## Crystals that contain carbon: c-axis product of resistivity and mean free path, mean nearest-neighbour distance and electron mean free path at 300 K

Calculated with PBEsol in the unnamed code, the c-axis product of resistivity and mean free path, mean nearest-neighbour distance and electron mean free path at 300 K of 14 crystals that contain carbon are summarized in the following table.

| crystal | c-axis product of resistivity and mean free path (×10⁻¹⁶ Ω m²) | mean nearest-neighbour distance (Å) | electron mean free path at 300 K (nm) |
|---|---|---|---|
| W2MoC3 (P-6m2) | 25.2 | 2.186 | 23.8 |
| ZrHf2C2N (P-3m1) | 25.0 | 2.275 | 15.5 |
| Nb2MoCN2 (P3m1) | 57.3 | 2.156 | 10.2 |
| Ti3C2N (I4/mmm) | 11.5 | 2.121 | 9.0 |
| Ti2CN (P-6m2) | 7.4 | 2.033 | 7.9 |
| HfTiCN (R3m) | 9.1 | 2.187 | 7.6 |
| Zr2TaC3 (P-3m1) | 12.4 | 2.274 | 7.2 |
| TaMo2CN2 (P3m1) | 17.2 | 2.171 | 5.6 |
| HfTa2C3 (I4/mmm) | 8.7 | 2.226 | 5.3 |
| ZrTa2C3 (I4/mmm) | 8.8 | 2.226 | 5.0 |
| HfTi2CN2 (P3m1) | 10.5 | 2.151 | 4.7 |
| NbVBC (R3m) | 10.5 | 2.141 | 3.4 |
| VMoC (I-4m2) | 32.0 | 1.994 | 2.9 |
| Ti2Mo2CN (I-4m2) | 11.7 | 2.014 | 1.7 |

Comparing the electron mean free path at 300 K with the c-axis product of resistivity and mean free path across the table reveals no clear trend. Of the crystals in the table, 5 contain molybdenum. Their mean c-axis product of resistivity and mean free path is 28.7 ×10⁻¹⁶ Ω m², whereas that of the others is 11.5 ×10⁻¹⁶ Ω m².